## Table of volume per atom and density for crystals of three elements

The calculations used MACE-MPA-0 as implemented in MACE. They were carried out for 7 crystals of three elements. The table gives the resulting volume per atom and density. The mean atomic mass depends only on the formula. It is not an output of the calculations.

| crystal | structure | volume per atom (Å³) | density (g/cm³) | mean atomic mass (u) |
|---|---|---|---|---|
| Sn4Se3S5 | R3m | 25.4 | 4.7 | 72.67 |
| SrNi2As2 | P4/nmm | 17.6 | 6.7 | 70.97 |
| NbMnP | Pnma | 13.2 | 7.5 | 59.61 |
| Na2Ta4O11 | R-3c | 12.3 | 7.5 | 55.63 |
| AlGa2P3 | Cmc2_1 | 20.9 | 3.4 | 43.23 |
| ZrTi3S8 | C222 | 21.1 | 3.2 | 40.94 |
| ZrHO | half-Heusler | 10.3 | 5.8 | 36.08 |

Crystals with a larger volume per atom mostly have a lower density. NbMnP and ZrHO go against this tendency. NbMnP has the larger volume per atom, 13.2 Å³ against 10.3 Å³. Yet its density is higher, 7.5 g/cm³ against 5.8 g/cm³. The mean atomic mass of NbMnP is 59.61 u. For ZrHO it is 36.08 u. This difference outweighs the larger volume per atom of NbMnP. As a result, NbMnP is denser than ZrHO.